The table below lists the work function, density of states near the Fermi level and mean nearest-neighbour distance of 15 films with (311) faces, all calculated with PBEsol in the unnamed plane-wave code.

| crystal | crystal structure | film | work function (eV) | DOS within 0.2 eV of the Fermi level (states/eV per atom) | mean nearest-neighbour distance (Å) |
|---|---|---|---|---|---|
| CuAu3(311) | Cu3Au type | 4.8 Å | 5.15 | 0.3 | 2.5799 |
| Cu(311) | fcc | 10.8 Å | 4.54 | 0.3 | 2.4670 |
| ThB6(311) | Pm-3m | 6.2 Å | 4.37 | 0.3 | 1.8114 |
| Al3NiPt2(311) | – | 7 Å, Ni at the surface | 4.30 | 0.4 | 2.4528 |
| Al3InPt2(311) | – | 7 Å, In at the surface | 4.37 | 0.5 | 2.5087 |
| Al2Pt(311) | – | 7 Å, Al at the surface | 4.53 | 0.5 | 2.4658 |
| InPt3(311) | Cu3Au type | 7.2 Å | 4.99 | 0.8 | 2.7021 |
| Ni3Si(311) | Cu3Au type | 5.2 Å | 4.73 | 0.9 | 2.3083 |
| AlNi3(311) | Cu3Au type | 6.4 Å | 4.59 | 1.1 | 2.3977 |
| FeNi3(311) | Cu3Au type | 5.3 Å | 4.65 | 1.1 | 2.3845 |
| Ni3Ge(311) | Cu3Au type | 6.4 Å | 4.76 | 1.1 | 2.3546 |
| VIr3(311) | Cu3Au type | 5.7 Å | 4.84 | 1.2 | 2.5471 |
| PtRh4(311) | – | 11 Å, Pt at the surface | 5.42 | 1.4 | 2.6416 |
| Rh(311) | fcc | 9.1 Å | 4.94 | 1.5 | 2.5972 |
| Rh4Ru(311) | – | 11 Å, Ru at the surface | 4.81 | 1.5 | 2.5879 |

Looking at the work function, the two ends are PtRh4(311) (5.42 eV) and Al3NiPt2(311) (4.30 eV). When we compare the mean nearest-neighbour distance with the work function, we see that a larger mean nearest-neighbour distance usually comes with a larger work function. Al3InPt2(311) and Ni3Ge(311) depart from this pattern. The mean nearest-neighbour distance is larger for Al3InPt2(311) (2.5087 Å) than for Ni3Ge(311) (2.3546 Å), yet the work function of Al3InPt2(311), at 4.37 eV, is smaller than the 4.76 eV found for Ni3Ge(311). The same thing happens with Al3NiPt2(311) and Ni3Si(311). Even though Al3NiPt2(311) has the larger mean nearest-neighbour distance, at 2.4528 Å versus 2.3083 Å, its work function is smaller: 4.30 eV for Al3NiPt2(311) and 4.73 eV for Ni3Si(311). On average, the work function is 5.06 eV for the 3 crystals that contain rhodium and 4.65 eV for the rest.